Listed here are 12 crystals that contain scandium together with their minimum direct gap and effective hole mass, as calculated in SIESTA at the WC level.

| crystal | minimum direct gap (eV) | hole mass (mₑ) |
|---|---|---|
| Y2ScAlO6 (C2/m) | 4.2 | 1.03 |
| La2ScAlO6 (C2/m) | 4.0 | 1.44 |
| Lu2ScAlO6 (C2/m) | 3.8 | 1.19 |
| Sc2AlInO6 (R3) | 3.7 | 1.61 |
| Sr2ScNbO6 (I4/m) | 3.0 | 2.11 |
| ScTaO4 (Cmmm) | 2.5 | 2.02 |
| Sc5Ga2N7 (R-3m) | 1.3 | 0.67 |
| ScGa2InS6 (R3) | 1.3 | 0.89 |
| ScAlGaInSe6 (R3) | 0.8 | 0.94 |
| Sc3InN4 (Pm-3m) | 0.6 | 0.55 |
| ScGa2InSe6 (R3) | 0.5 | 0.68 |
| Sc2GaN3 (I4/mmm) | 0.4 | 0.34 |

The minimum direct gap ranges from 0.4 eV for Sc2GaN3 to 4.2 eV for Y2ScAlO6. The minimum direct gap and the effective hole mass tend to go up and down together across the table. Sr2ScNbO6 and Y2ScAlO6 run against this trend. The effective hole mass of Sr2ScNbO6 is larger (2.11 mₑ versus 1.03 mₑ), while its minimum direct gap is smaller (3.0 eV versus 4.2 eV). The 6 crystals that contain oxygen have a mean minimum direct gap of 3.5 eV. For the remainder the mean is 0.8 eV.